### Point defects in crystals that contain arsenic: maximum shift of a host atom and outward shift of the neighbours

Calculations with GFN1-xTB in tblite 0.8.0 give the maximum shift of a host atom and outward shift of the neighbours shown here. The set holds 8 point defects in crystals that contain arsenic.

| crystal | crystal structure | defect | max. shift of a host atom (Å) | mean outward shift of neighbours (Å) |
|---|---|---|---|---|
| Ga3BAs4 | P-43m | As-on-B antisite, cell of 32 atoms | 0.496 | 0.50 |
| Ga4SbAsP2 | R3m | P-on-As antisite, cell of 32 atoms | 0.037 | -0.04 |
| Al2AsP | P3m1 | P-on-As antisite, cell of 36 atoms | 0.060 | -0.05 |
| GaAlAs2 | Pmc2_1 | Al-on-Ga antisite, cell of 32 atoms | 0.070 | -0.07 |
| AlGa2As3 | Cm | Ga vacancy (site 1 of 2), −1.6% biaxial strain in the (10-10) plane, cell of 23 atoms | 0.163 | -0.15 |
| In7As2P5 | C2 | P vacancy (site 3 of 3), cell of 27 atoms | 0.774 | -0.41 |
| In2AsP | Pm | As vacancy (site 2 of 3), cell of 23 atoms | 0.936 | -0.44 |
| Al6As5P | Cm | As vacancy (site 3 of 5), cell of 23 atoms | 0.807 | -0.50 |

The largest maximum shift of a host atom belongs to the As vacancy in In2AsP (0.936 Å). The smallest maximum shift of a host atom belongs to the P-on-As antisite in Ga4SbAsP2 (0.037 Å). There is a tendency here. Crystals with a larger outward shift of the neighbours mostly show a smaller maximum shift of a host atom. Not every crystal fits. The As-on-B antisite in Ga3BAs4 has a larger outward shift of the neighbours than the P-on-As antisite in Al2AsP (0.50 Å against -0.05 Å), but a larger maximum shift of a host atom (0.496 Å against 0.060 Å). Split the table in two. The 4 crystals that contain gallium average 0.192 Å in maximum shift of a host atom, the others 0.644 Å.